### Comparing crystals of space group P-6m2 that contain tin by density, Fermi velocity and volume per atom

Using Quantum ESPRESSO and PBE, we calculated the density, Fermi velocity and volume per atom for 6 crystals of space group P-6m2 that contain tin, and the table shows the results. The average atomic mass comes from the chemical formula rather than from the calculations.

| crystal | density (g/cm³) | mean Fermi velocity (×10⁵ m/s) | mean atomic mass (u) | volume per atom (Å³) |
|---|---|---|---|---|
| Cu2PdSn | 8.407 | 7.34 | 88.06 | 17.4 |
| Cu2AgSn | 8.016 | 9.19 | 88.42 | 18.3 |
| InCu2Sn | 7.852 | 10.42 | 90.16 | 19.1 |
| Cu2SnSb | 7.747 | 8.15 | 91.89 | 19.7 |
| AlSn3 | 6.274 | 10.44 | 95.78 | 25.3 |
| Sn2TeSe | 6.004 | 5.74 | 111.00 | 30.7 |

Here mean atomic mass and volume per atom line up perfectly. Rank the crystals by one, and you get the same ranking by the other. Of all the crystals here, Sn2TeSe has the largest volume per atom (30.7 Å³) and Cu2PdSn the smallest (17.4 Å³).